Crystals of space group P3m1: basal-plane product of resistivity and mean free path and volume per atom

The table below lists basal-plane product of resistivity and mean free path and volume per atom for 6 crystals of space group P3m1. These are calculated values, obtained with PBEsol using VASP 6.6.1.

```
crystal   basal-plane product of resistivity and mean free path (×10⁻¹⁶ Ω m²)  volume per atom (Å³)
Sn5C                                                                   33.325                  28.1
AlCuAg                                                                  9.013                  14.5
AlCuAgIr                                                                8.849                  14.2
AlCuIr2                                                                 8.831                  13.5
Ta3MoC2                                                                17.412                  13.3
MnNiPt                                                                  5.797                  13.1
```

The largest volume per atom in the table belongs to Sn5C (28.1 Å³), and the smallest to MnNiPt (13.1 Å³). Crystals with a larger basal-plane product of resistivity and mean free path tend to have a larger volume per atom as well, though this is a tendency rather than a strict rule. The trend does not hold everywhere. Ta3MoC2 has a larger basal-plane product of resistivity and mean free path than AlCuAgIr (17.412 ×10⁻¹⁶ Ω m² vs. 8.849 ×10⁻¹⁶ Ω m²), and still its volume per atom (13.3 Å³) is smaller than that of AlCuAgIr (14.2 Å³).